## Results for films with (010) faces that contain tellurium: surface energy and mean nearest-neighbour distance

Listed below are the surface energy and mean nearest-neighbour distance of 11 films with (010) faces that contain tellurium, as calculated with SevenNet-0 in SevenNet.

```
crystal          crystal structure    film  surface energy (J/m²)  mean nearest-neighbour distance (Å)
FeTe2(010)                    Pnnm   9.4 Å                  0.575                                 2.49
GaInTeS2(010)                 Imm2   7.5 Å                  0.276                                 2.44
Ge6TeSe5(010)                   Cm   5.9 Å                  0.264                                 2.51
Zn5HgTe6(010)                   Cm  13.0 Å                  0.204                                 2.65
Cd5Te4Se(010)                  R3m   9.3 Å                  0.160                                 2.76
Pb5Te3Se2(010)                C2/m   9.5 Å                  0.152                                 3.10
Zn2CrTe3(010)                 Imm2   6.6 Å                  0.151                                 2.64
GeSn2Te2Se(010)             P2_1/m   8.7 Å                  0.133                                 2.80
Te(010)                      Pm-3m   9.1 Å                  0.091                                 3.03
Ge2Sb2Te5(010)                  Cm   9.0 Å                  0.086                                 2.82
InTe(010)                     C2/m   4.4 Å                 −0.012                                 2.93
```

In most cases, the crystal with the higher surface energy has the smaller mean nearest-neighbour distance. An exception: Pb5Te3Se2(010) has a surface energy of 0.152 J/m² and Ge2Sb2Te5(010) one of 0.086 J/m², so the surface energy of Pb5Te3Se2(010) is higher. Even so, the mean nearest-neighbour distance of Pb5Te3Se2(010) (3.10 Å) is larger than that of Ge2Sb2Te5(010) (2.82 Å). The surface energy is highest for FeTe2(010) (0.575 J/m²) and lowest for InTe(010) (−0.012 J/m²).